Crystals of space group P3m1 that contain sulfur, calculated density, maximum zone-centre phonon frequency without LO shift, minimum optical phonon frequency and volume per atom

Calculated with Stillinger-Weber in LAMMPS 22 Jul 2025: density, maximum zone-centre phonon frequency without LO shift, minimum optical phonon frequency and volume per atom for 11 crystals of space group P3m1 that contain sulfur.

\begin{tabular}{lrrrr}
\hline
crystal & density (g/cm³) & max. phonon at Γ, no LO shift (cm⁻¹) & min. optical phonon at Γ (cm⁻¹) & volume per atom (Å³) \\
\hline
Hg6TeSeS4 & 7.939 & 341.41 & 22.9 & 26.8 \\
Zn2Hg4Te3S3 & 7.310 & 431.14 & 21.8 & 26.7 \\
CdHg3S4 & 6.979 & 367.76 & 40.9 & 25.1 \\
Cd3Hg3TeS5 & 6.453 & 366.39 & 29.4 & 26.3 \\
Cd4HgS5 & 5.407 & 381.77 & 24.5 & 24.9 \\
Zn2Cd3HgS6 & 5.169 & 445.01 & 38.2 & 23.0 \\
Cd4SeS3 & 5.081 & 375.39 & 58.5 & 25.5 \\
Zn3Cd2HgS6 & 5.074 & 451.17 & 37.2 & 22.2 \\
ZnCd3S4 & 4.703 & 441.68 & 62.4 & 23.4 \\
Zn3TeS2 & 4.691 & 444.95 & 68.4 & 22.9 \\
Zn3SeS2 & 4.497 & 460.74 & 79.0 & 20.9 \\
\hline
\end{tabular}

Maximum zone-centre phonon frequency without LO shift tends to be lower where volume per atom is larger. Zn2Hg4Te3S3 and CdHg3S4 go against this: Zn2Hg4Te3S3 has the larger volume per atom (26.7 Å³ against 25.1 Å³) but the higher maximum zone-centre phonon frequency without LO shift (431.14 cm⁻¹ against 367.76 cm⁻¹). Hg6TeSeS4 and Zn2Hg4Te3S3 differ little in volume per atom, 26.8 Å³ against 26.7 Å³, yet clearly in maximum zone-centre phonon frequency without LO shift, 341.41 cm⁻¹ against 431.14 cm⁻¹.